**Crystals that contain fluorine: computed volume per atom, density and electronic permittivity**

We calculate the volume per atom, density and electronic permittivity of 6 crystals that contain fluorine with PBEsol, using the unnamed plane-wave code, and collect the results in the table below.

```
crystal,volume per atom (Å³),density (g/cm³),electronic relative permittivity
Li2SiF6 (P321),9.87,2.9,2.00
Li2GeF6 (P321),10.53,3.5,2.12
MgF2 (rutile),10.98,3.1,2.04
Li2HfF6 (P-31m),10.99,5.1,2.33
Li2SnF6 (P321),11.54,3.9,2.20
Li2PbF6 (P321),12.08,5.1,2.50
```

Crystals with a higher density mostly have a higher electronic permittivity as well. The electronic permittivity spans from 2.00 for Li2SiF6 to 2.50 for Li2PbF6. Along the series Li2SiF6 2.00, Li2GeF6 2.12, Li2SnF6 2.20, Li2PbF6 2.50, where only one element moves down its group, the electronic permittivity rises at each step.